## The substitution energy and distance to the site's neighbours of point defects in crystals that contain sodium

The table below lists the substitution energy and distance to the site's neighbours of 16 point defects in crystals that contain sodium, all calculated with PBEsol in VASP.

```
crystal,crystal structure,defect,substitution energy (eV),mean distance to neighbours (Å)
K3NaS2O8,P-3m1,"Cs-doped, cell of 42 atoms",0.392,2.779
NaCl,Immm,"Te-doped, +0.75% biaxial strain in the (110) plane, cell of 32 atoms",4.081,3.010
KNa3Al2In2,P-4m2,"Tl-doped, cell of 32 atoms",0.060,3.205
Na2Mn2SbAs,P4mm,"Sn-doped, cell of 24 atoms",0.594,2.609
Na2Zn2O3,P4_32_12,"N-doped, cell of 28 atoms",4.561,1.892
Na2TiCuS4,P-6m2,"Nb-doped, cell of 32 atoms",0.675,2.338
Na2LiSbO4,P-6m2,"In-doped, −1% biaxial strain in the (0001) plane, cell of 32 atoms",-0.827,2.069
NaCdP,P6_3mc,"Li-doped, cell of 24 atoms",-0.047,2.446
Na3Bi,Fm-3m,"Te-doped, cell of 32 atoms",-0.745,3.294
KNaMg2F6,P4/mmm,"Rb-doped, cell of 40 atoms",0.159,2.848
NaF,rock salt,"S-doped, cell of 32 atoms",6.502,2.568
Na9Sb2P,Immm,"S-doped, cell of 24 atoms",-0.389,3.422
NaInSe2,R-3m,"Hg-doped, cell of 28 atoms",1.966,2.812
NaPd3,I4/mmm,"Au-doped, cell of 32 atoms",-0.460,2.812
NaScO2,I4_1/amd,"Mg-doped, cell of 32 atoms",4.699,2.200
NaNO2,Imm2,"Se-doped, cell of 32 atoms",-0.202,1.699
```

The two ends of the range in distance to the site's neighbours are marked by S-doped Na9Sb2P, with 3.422 Å, and by Se-doped NaNO2, with 1.699 Å. The distance to the site's neighbours and the substitution energy do not appear to be related in any consistent way for these crystals.